### Crystals of space group P3m1: volume per atom, density and formation energy

The table lists volume per atom, density and formation energy for 10 crystals of space group P3m1, calculated with PBE+D3(BJ) in VASP.

| crystal | volume per atom (Å³) | density (g/cm³) | formation energy (eV/atom) |
|---|---|---|---|
| ZnHgPI | 27.282 | 6.449 | -0.229 |
| Sn4Te4SeS3 | 26.601 | 6.036 | -0.234 |
| AlGa4In3Te8 | 31.821 | 5.450 | -0.277 |
| W3SnTe4S4 | 21.765 | 8.322 | -0.344 |
| TiSn3Se4S4 | 23.001 | 5.103 | -0.615 |
| TaWMo2Se8 | 20.158 | 8.158 | -0.669 |
| Nb2Te2SeS | 22.791 | 6.703 | -0.705 |
| ZrPt3Se2S6 | 19.196 | 7.402 | -0.727 |
| TiW3Se2S6 | 18.147 | 7.242 | -0.919 |
| ZrTiSe2S2 | 21.086 | 4.740 | -1.358 |

At -0.229 eV/atom, the formation energy of ZnHgPI is the highest formation energy in the table. At -1.358 eV/atom, that of ZrTiSe2S2 is the lowest formation energy. Crystals with a larger volume per atom mostly have a higher formation energy. The trend does not hold for ZrTiSe2S2 and ZrPt3Se2S6. ZrTiSe2S2 has the larger volume per atom, 21.086 Å³ against 19.196 Å³, but its formation energy is lower, -1.358 eV/atom against -0.727 eV/atom.